Computed gap between filled and empty levels, defect formation energy and maximum shift of a host atom of cadmium interstitials

We compute the gap between filled and empty levels, defect formation energy and maximum shift of a host atom of 9 cadmium interstitials with PBEsol, using VASP 6.6.1, and collect the results in the table.

| crystal | crystal structure | defect | gap between filled and empty levels (eV) | defect formation energy (eV) | max. shift of a host atom (Å) |
|---|---|---|---|---|---|
| CaCdF4 | R-3m | Cd interstitial, cell of 25 atoms | 2.83 | 3.2 | 2.256 |
| Mg4ZnCdO6 | Cm | Cd interstitial, cell of 37 atoms | 0.94 | 4.0 | 2.128 |
| ZnCdGe2O6 | R3 | Cd interstitial, cell of 41 atoms | 0.59 | 4.2 | 0.430 |
| CdSe | zinc blende | Cd interstitial, cell of 33 atoms | 0.51 | 3.2 | 0.208 |
| Cd4TeSe2S | Pm | Cd interstitial, −1% biaxial strain in the (001) plane, cell of 33 atoms | 0.25 | 1.6 | 0.178 |
| Cd2SeS | P3m1 | Cd interstitial, cell of 37 atoms | 0.02 | 1.8 | 0.160 |
| Mg5ZnCdSe7 | Imm2 | Cd interstitial, cell of 29 atoms | 0.00 | 2.2 | 2.967 |
| Cd2AsP3 | C2 | Cd interstitial, cell of 25 atoms | 0.00 | 1.3 | 0.275 |
| Cd3HgSeS3 | P3m1 | Cd interstitial, cell of 33 atoms | 0.00 | 0.9 | 2.705 |

Where the defect formation energy is higher, the gap between filled and empty levels is usually larger too. The Cd interstitial in ZnCdGe2O6 and the Cd interstitial in CaCdF4 run against this tendency: the Cd interstitial in ZnCdGe2O6 has the higher defect formation energy of the two (4.2 eV against 3.2 eV), yet its gap between filled and empty levels, 0.59 eV, is smaller than that of the Cd interstitial in CaCdF4, 2.83 eV. Averaged over the 5 crystals that contain selenium, the gap between filled and empty levels comes to 0.16 eV, against 1.09 eV for the rest.

The defects are neutral, and their energies refer to atoms exchanged with the pure elements.